# Computed Young's modulus, mean nearest-neighbour distance and Debye temperature of selected crystals of three elements

We report calculated Young's modulus, mean nearest-neighbour distance and Debye temperature for 16 crystals of three elements. Calculations used PET-OMat-S in UPET 0.3.1.

```
crystal	Young's modulus (GPa)	mean nearest-neighbour distance (Å)	elastic Debye temperature (K)
PtIrSi2 (Pmc2_1)	221	2.423	353
Ag12SnSb3 (Fmm2)	44	2.981	161
CoNiGe4 (R-3m)	91	2.444	287
In2AsP (Pm)	72	2.612	261
B6PN5 (R3)	667	1.616	1614
HfCdN2 (I4_1/amd)	214	2.225	403
Cd5Te4Se (Imm2)	37	2.798	162
LiBeSb (P4/nmm)	47	2.648	263
Mn2FeCo5 (C2/m)	193	2.453	440
NbPt2Mo5 (P-4m2)	204	2.586	326
Pd2RuBi3 (R-3c)	85	2.793	196
CoCuPt2 (P-6m2)	215	2.645	319
V2Ni5Pd5 (Pmmm)	210	2.574	404
Li3AuCl4 (I4/mmm)	27	2.579	201
FeCoB (Ima2)	315	2.129	634
Sc2CN (R-3m)	206	2.285	646
```

The mean nearest-neighbour distance ranges from 1.616 Å for B6PN5 to 2.981 Å for Ag12SnSb3. In most cases the mean nearest-neighbour distance is smaller where the Debye temperature is higher. Compared with Li3AuCl4, CoCuPt2 has a higher Debye temperature (319 K against 201 K), while its mean nearest-neighbour distance is larger (2.645 Å against 2.579 Å).